# Computed density, mean nearest-neighbour distance and band gap across crystals of 5 elements

For this exercise we computed the density, mean nearest-neighbour distance and band gap of 15 crystals of 5 elements with PBE, using VASP, and collected the results in the following table. These results do not establish that every crystal listed can be made, and some of them exist only on paper.

| crystal | structure | density (g/cm³) | mean nearest-neighbour distance (Å) | band gap (eV) |
|---|---|---|---|---|
| Ba3Sr3Pb2SO | I-42m | 5.3 | 2.9498 | 0.000 |
| Mg3Sn2PbSe3S3 | Cm | 5.0 | 2.7607 | 0.579 |
| Sr2Pd4BiAs2P | P4mm | 7.7 | 2.7081 | 0.000 |
| Al3Ga3CoNiPt2 | Pm | 8.7 | 2.4804 | 0.000 |
| Ti4Ni2PdPtSi4 | Pm | 7.1 | 2.4353 | 0.000 |
| CuAu2TeS3I | Cm | 5.8 | 2.3807 | 0.566 |
| BaSr3Ca2Mo2O12 | P-4m2 | 4.9 | 2.1603 | 2.049 |
| LaMgTlMoO6 | F-43m | 7.2 | 2.1261 | 1.152 |
| Sr4TaNbAl2O12 | I4/mmm | 5.8 | 2.1011 | 0.777 |
| AlGa3In4SbN7 | Pm | 6.2 | 2.0625 | 0.000 |
| LiTiSnSbO6 | R3 | 5.3 | 2.0289 | 1.741 |
| Cs2CdFeSi6N6 | Fm-3m | 2.5 | 2.0107 | 1.710 |
| LiZrTiBiO6 | Cm | 5.0 | 1.9534 | 3.030 |
| BaZnBO3F | P-6 | 4.7 | 1.7934 | 3.605 |
| CaH2CClO3 | C2/m | 2.3 | 1.4238 | 3.522 |

If you plot the mean nearest-neighbour distance against the band gap, most points follow a falling trend, so a larger band gap usually means a smaller mean nearest-neighbour distance. You can see an exception in Mg3Sn2PbSe3S3 and AlGa3In4SbN7: Mg3Sn2PbSe3S3 has the larger band gap of the two, 0.579 eV compared with 0.000 eV, and still its mean nearest-neighbour distance (2.7607 Å) is larger than that of AlGa3In4SbN7 (2.0625 Å). Of all the crystals here, Ba3Sr3Pb2SO has the largest mean nearest-neighbour distance (2.9498 Å), while CaH2CClO3 has the smallest (1.4238 Å).